This table records the calculated volume per atom and density for 9 crystals that contain cadmium. All calculations were done with N12 in VASP. We did not determine whether every crystal in the list can be made. Some of them exist only on paper, and calculations of this kind do not decide the question.

| crystal | volume per atom (Å³) | density (g/cm³) |
|---|---|---|
| Cd2SeS (I-42d) | 26.5 | 5.3 |
| CdCu2SnTe4 (I-42m) | 29.9 | 6.0 |
| Mg2ZnCdO4 (R-3m) | 10.1 | 5.9 |
| TiCdCu2Te4 (I-42m) | 28.5 | 5.8 |
| LiAlCd2Se4 (I-42m) | 25.6 | 4.7 |
| Ga4CdSb4Se (R3m) | 28.6 | 5.6 |
| CdAg2SnTe3S (Cc) | 30.8 | 5.8 |
| CdGeAs2 (I-42d) | 25.0 | 5.6 |
| AlCd2AuSe4 (I-42m) | 26.1 | 6.1 |

The density did not follow the volume per atom in any clear way across these crystals. Density was obtained as the mean atomic mass divided by the volume per atom. With the mass in u and the volume in Å³, the quotient was multiplied by 1.6605 to give g/cm³. LiAlCd2Se4 and AlCd2AuSe4 had nearly the same volume per atom (25.6 Å³ and 26.1 Å³) but a clearly different density: 4.7 g/cm³ against 6.1 g/cm³.